**Crystals of space group Imma and their formation energy and density**

The formation energy and density shown here for 14 crystals of space group Imma were obtained by calculation, with PBEsol as the method and the unnamed code as the program. The mean atomic mass in the table is taken from the formula rather than from the calculations. These results say nothing about whether every crystal here can be made, and some of them exist only on paper.

```
crystal    formation energy (eV/atom)  mean atomic mass (u)  density (g/cm³)
MgAlGaO4                        −2.62                    26            4.399
NaNbWO6                         −2.34                    44            4.730
ZrSi2N4                         −0.95                    29            4.781
Si2GeN4                         −0.73                    26            4.960
KBiS2                           −0.71                    78            5.055
LuScZr2O7                       −3.39                    47            6.342
SrSnO3                          −2.32                    51            6.382
CsWSbO6                         −1.98                    59            6.461
BaHfCr2O7                       −2.45                    48            6.860
YCu2                            −0.25                    72            6.981
InSn                             0.00                   117            7.457
YCoNi                           −0.30                    69            7.813
VMoN                            −0.74                    54            8.098
TaCoCu                          −0.05                   101           13.235
```

As a rule, though not a strict one, the crystals with a higher mean atomic mass are also those with a higher formation energy. BaHfCr2O7 does not fit this tendency: its mean atomic mass is higher than that of Si2GeN4 (48 u against 26 u), yet its formation energy is lower (−2.45 eV/atom against −0.73 eV/atom). Averaged over the 6 crystals that contain oxygen, the formation energy comes to −2.52 eV/atom. For the remaining crystals the mean is −0.47 eV/atom.